# Crystals of space group R-3m, computed elastic constant C11, Young's modulus, mean nearest-neighbour distance and bulk modulus

The table holds calculated elastic constant C11, Young's modulus, mean nearest-neighbour distance and bulk modulus of 17 crystals of space group R-3m. Method: PBE. Program: Quantum ESPRESSO 7.5.

| crystal | C11 (GPa) | Young's modulus (GPa) | mean nearest-neighbour distance (Å) | bulk modulus (GPa) |
|---|---|---|---|---|
| Cs2Rb2PCl | 17 | 11 | 3.4701 | 8.10 |
| K5AuSb2 | 31 | 17 | 3.2511 | 16.53 |
| Bi | 65 | 30 | 3.1116 | 29.33 |
| Na2HCl | 37 | 30 | 2.6276 | 21.82 |
| Ca2N | 101 | 40 | 2.4286 | 34.58 |
| ZnPbS2 | 85 | 42 | 2.7011 | 66.78 |
| LiHF2 | 65 | 53 | 1.3740 | 46.84 |
| NaSbF4 | 96 | 55 | 2.3147 | 47.29 |
| LiScF4 | 134 | 61 | 2.1198 | 63.02 |
| NaYF4 | 120 | 73 | 2.2772 | 50.31 |
| InAgO2 | 157 | 85 | 2.1292 | 109.25 |
| Li7Ag2N3 | 108 | 93 | 2.0580 | 61.10 |
| InCuO2 | 168 | 100 | 1.9381 | 124.07 |
| LaOF | 175 | 127 | 2.4690 | 106.03 |
| AuPt | 293 | 129 | 2.8495 | 194.70 |
| NiO | 285 | 193 | 2.0961 | 193.98 |
| YAlN2 | 328 | 225 | 2.2213 | 185.69 |

Crystals with a higher Young's modulus mostly have a higher elastic constant C11 as well. LiHF2 and Ca2N break the trend. The Young's modulus is higher for LiHF2 (53 GPa) than for Ca2N (40 GPa). The elastic constant C11 is lower for LiHF2 (65 GPa) than for Ca2N (101 GPa). The crystals that contain oxygen number 4. Their Young's modulus is 126 GPa on average, against 66 GPa for the others. The Young's modulus is highest for YAlN2 (225 GPa) and lowest for Cs2Rb2PCl (11 GPa).